The following table gathers 7 crystals of three elements, together with their effective electron mass and mean nearest-neighbour distance as calculated at the r2SCAN+D3(BJ) level in the unnamed code. The mean atomic mass in the table is not a result of the calculations, since it follows directly from the chemical formula.

| crystal | mean atomic mass (u) | electron mass (mₑ) | mean nearest-neighbour distance (Å) |
|---|---|---|---|
| GaIn3S4 (Pm) | 67.8 | 0.204 | 2.44 |
| Au5HI4 (I4/mmm) | 149.3 | 0.274 | 2.29 |
| VAgO3 (Fd-3m) | 41.4 | 0.613 | 1.98 |
| AlInO3 (R32) | 38.0 | 0.294 | 1.96 |
| Ba2SiO4 (Pnma) | 52.4 | 0.686 | 1.93 |
| CuC2N3 (Cmcm) | 21.6 | 0.371 | 1.29 |
| H8Se3C16 (P2_12_12_1) | 16.2 | 3.083 | 1.26 |

As a rule, though not without exceptions, the crystals whose effective electron mass is larger are those whose mean nearest-neighbour distance is smaller. You can see an exception in VAgO3 and AlInO3: VAgO3 has the larger effective electron mass of the two, 0.613 mₑ compared with 0.294 mₑ, and still its mean nearest-neighbour distance (1.98 Å) is larger than that of AlInO3 (1.96 Å). Of all the crystals here, H8Se3C16 has the largest effective electron mass (3.083 mₑ), while GaIn3S4 has the smallest (0.204 mₑ).